The table below lists the mean nearest-neighbour distance, electron affinity and band gap of 10 films that contain gallium, all calculated with PBEsol in VASP.

```
crystal            crystal structure                     film  mean nearest-neighbour distance (Å)  electron affinity (eV)  band gap (eV)
Al3Ga2AsP4(11-20)                R3m                    3.9 Å                                2.304                     3.8            1.9
GaIn2As2P(010)                    Cm                    8.3 Å                                2.444                     3.9            1.1
GaAlAs2(110)                  Pmn2_1                   10.8 Å                                2.479                     4.0            1.0
AlGa4As4P(100)                 I-4m2                    8.0 Å                                2.408                     4.2            1.0
GaInCu2O4(11-20)               P-3m1                    4.7 Å                                1.863                     4.3            0.3
AlGaInN3(11-20)                 P3m1                    4.9 Å                                1.888                     4.4            0.8
AlGa2As2N(100)                 I-4m2                    3.7 Å                                2.144                     4.4            0.4
AlGa2InSb4(11-20)               P3m1                    6.6 Å                                2.667                     4.5            0.5
Al2GaP2N(100)                   Imm2                    7.2 Å                                2.114                     4.6            0.6
GaInN2(010)                        –  12 Å, In at the surface                                1.979                     4.6            0.5
```

For the 5 crystals that contain arsenic, the electron affinity averages 4.1 eV, whereas the remaining crystals have a mean of 4.5 eV. There is a general tendency for the band gap to be smaller in crystals whose electron affinity is larger, even if not every pair follows it. One exception is Al2GaP2N(100) compared with GaInCu2O4(11-20). Its electron affinity of 4.6 eV exceeds the 4.3 eV of GaInCu2O4(11-20), while its band gap of 0.6 eV is larger than the 0.3 eV of GaInCu2O4(11-20).